Table of density of states near the Fermi level and outward shift of the neighbours for point defects in crystals that contain lead

The following table contains calculated values: the density of states near the Fermi level and outward shift of the neighbours of 7 point defects in crystals that contain lead, obtained with r2SCAN in VASP.

| crystal | crystal structure | defect | DOS within 0.4 eV of the Fermi level (states/eV per atom) | mean outward shift of neighbours (Å) |
|---|---|---|---|---|
| TiTaPb2O6 | P4/mmm | Pb vacancy, cell of 29 atoms | 0.150 | 0.039 |
| Nb3Pb | Pm-3n | Pb vacancy, cell of 31 atoms | 1.121 | -0.075 |
| Mg2Pb | CdI2 type | Mg-on-Pb antisite, cell of 27 atoms | 0.390 | -0.044 |
| Rh3Pb2Se2 | R-3m | Rh-on-Pb antisite (8-fold site), cell of 28 atoms | 0.618 | -0.060 |
| Na2CdPb | F-43m | Pb-on-Cd antisite, cell of 32 atoms | 0.199 | 0.089 |
| CdSnPbTe3 | P3m1 | Sn-on-Te antisite (next to 3 Pb and 3 Sn), cell of 24 atoms | 0.286 | -0.098 |
| Ag5Pb2O6 | P-31m | Ag vacancy (6-fold site), cell of 25 atoms | 0.068 | 0.089 |

The density of states near the Fermi level and the outward shift of the neighbours tend to move in opposite directions: where the density of states near the Fermi level is higher, the outward shift of the neighbours is usually smaller. An exception is the Rh-on-Pb antisite in Rh3Pb2Se2. Its density of states near the Fermi level of 0.618 states/eV per atom exceeds the 0.286 states/eV per atom of the Sn-on-Te antisite in CdSnPbTe3, but its outward shift of the neighbours, -0.060 Å, is larger than that of the Sn-on-Te antisite in CdSnPbTe3, -0.098 Å.